Below are 8 crystals that contain niobium with their maximum zone-centre phonon frequency without LO shift, elastic constant C12 and volume per atom. The values come from calculations with PET-OMat-S, run in UPET. The mean atomic mass comes from the chemical formula, not from the calculations.

```
crystal     structure  max. phonon at Γ, no LO shift (cm⁻¹)  mean atomic mass (u)  C12 (GPa)  volume per atom (Å³)
Nb8GaNi2Si       P422                                 381.3                    80     133.12                16.433
HfTiNbN3         I4mm                                 629.1                    60     230.40                10.916
TaNb2P3         P-6m2                                 394.3                    77     122.00                16.116
Nb2MnFe        P4/mmm                                 261.1                    74     132.43                14.501
Ti3Nb2MoN6     P4/mmm                                 591.9                    42     274.35                10.242
NbWSi3Ge         P4mm                                 390.1                    72     140.15                14.634
TiNb2C       P6_3/mmc                                 590.9                    61     231.65                15.379
NbAlAgRu        I-4m2                                 278.0                    82     220.04                16.101
```

Crystals with a higher mean atomic mass mostly have a lower elastic constant C12. One exception is NbAlAgRu against Nb2MnFe. NbAlAgRu has the higher mean atomic mass (82 u against 74 u), but its elastic constant C12 is higher: 220.04 GPa against 132.43 GPa. The elastic constant C12 ranges from 122.00 GPa for TaNb2P3 to 274.35 GPa for Ti3Nb2MoN6. Calculations of this kind do not show whether all of these crystals can be made. Some exist only on paper.